Crystals that contain indium: calculated density and volume per atom

Calculated values only: density and volume per atom of 8 crystals that contain indium, obtained with VASP 6.6.1 at the PBE level. No calculation lies behind the mean atomic mass. It is fixed by the composition in the formula.

```
crystal   structure  density (g/cm³)  volume per atom (Å³)  mean atomic mass (u)
AlIn5Sb6      P-4m2            5.212                 35.36                110.97
In3Sb2As      P-6m2            7.012                 26.16                110.48
GaIn2As3      I-4m2            5.265                 27.55                 87.35
GaIn3P2      P6/mmm            3.936                 33.48                 79.36
ZrIn2S2        Cmmm            5.703                 22.42                 77.00
In2SiS         Pbam            4.456                 27.00                 72.45
ZrInS3         P4mm            3.992                 25.14                 60.44
In2SiH2         P-1            5.018                 17.19                 51.95
```

In general, volume per atom and mean atomic mass go up together here, with a few departures. Compare GaIn3P2 with In3Sb2As. The volume per atom of GaIn3P2 is 33.48 Å³, that of In3Sb2As 26.16 Å³, and yet the mean atomic mass of GaIn3P2 (79.36 u) is lower than that of In3Sb2As (110.48 u). Between In2SiH2 (17.19 Å³) and AlIn5Sb6 (35.36 Å³) lies the whole spread of volume per atom in this table.